Bismuth-doped crystals: substitution energy and distance to the site's neighbours

This table lists the substitution energy and distance to the site's neighbours of 7 bismuth-doped crystals. The values were calculated with PBEsol in the unnamed plane-wave code.

```
crystal      crystal structure                             defect  substitution energy (eV)  mean distance to neighbours (Å)
MgZn2Te3                  Imm2         Bi-doped, cell of 30 atoms                      2.06                            3.094
Sn3Se5S                      –  Bi-doped, sheet, cell of 27 atoms                      1.71                            2.979
MgCd2Hg2Te5              I-4m2         Bi-doped, cell of 30 atoms                      1.24                            2.815
ZnS                        R3m         Bi-doped, cell of 30 atoms                      2.99                            2.761
Ba2SrPt3Sb3                R32         Bi-doped, cell of 36 atoms                      0.60                            2.720
ScTaPb2O6                 Pmm2         Bi-doped, cell of 40 atoms                      1.40                            2.497
Hf2Ti5N7                  C2/m         Bi-doped, cell of 28 atoms                      8.25                            2.337
```

There is no obvious pattern linking the substitution energy to the distance to the site's neighbours in these data. Bi-doped MgZn2Te3 has a distance to the site's neighbours of 3.094 Å. This is the largest distance to the site's neighbours in the table. Bi-doped Hf2Ti5N7 has the smallest distance to the site's neighbours, at 2.337 Å.

Two conditions apply to the defects. They are neutral. Their energies are taken relative to the pure elements, with which atoms are exchanged.